Results for crystals that contain gold: minimum direct gap, density and minimum optical phonon frequency

The minimum direct gap, density and minimum optical phonon frequency shown here for 7 crystals that contain gold come from r2SCAN calculations run in GPAW. The mean atomic mass is taken from the formula rather than from the calculations.

```
crystal     structure  mean atomic mass (u)  minimum direct gap (eV)  density (g/cm³)  min. optical phonon at Γ (cm⁻¹)
ZnAu2SiS4         I-4                  77.0                     1.09              6.2                              −37
CdAu2SiS4       I-42m                  82.8                     0.51              6.2                              −48
AlAuTe2         I-42d                 119.8                     0.76              6.6                               20
AlCd2AuTe4      I-42m                 119.9                     0.90              6.1                               24
NaAu3Se2        P-3m1                 128.6                     1.50              7.9                              −44
RbKAu2        Heusler                 129.6                     1.64              6.6                               34
NbAu3Te3Se        R3m                 143.2                     1.44              7.9                               35
```

Crystals with a higher minimum optical phonon frequency tend to have a higher mean atomic mass as well. Not every pair fits. The minimum optical phonon frequency of AlAuTe2 is higher than that of NaAu3Se2 (20 cm⁻¹ against −44 cm⁻¹), and still the mean atomic mass of AlAuTe2 is lower (119.8 u against 128.6 u). The mean minimum optical phonon frequency is 26 cm⁻¹ across the 3 crystals that contain tellurium, compared with −24 cm⁻¹ across the others. NbAu3Te3Se comes out on top for minimum optical phonon frequency with 35 cm⁻¹, while CdAu2SiS4 sits at the bottom with −48 cm⁻¹. Heads-up on the phonon frequencies: negative entries mark imaginary frequencies, which show that the structure is unstable in this form.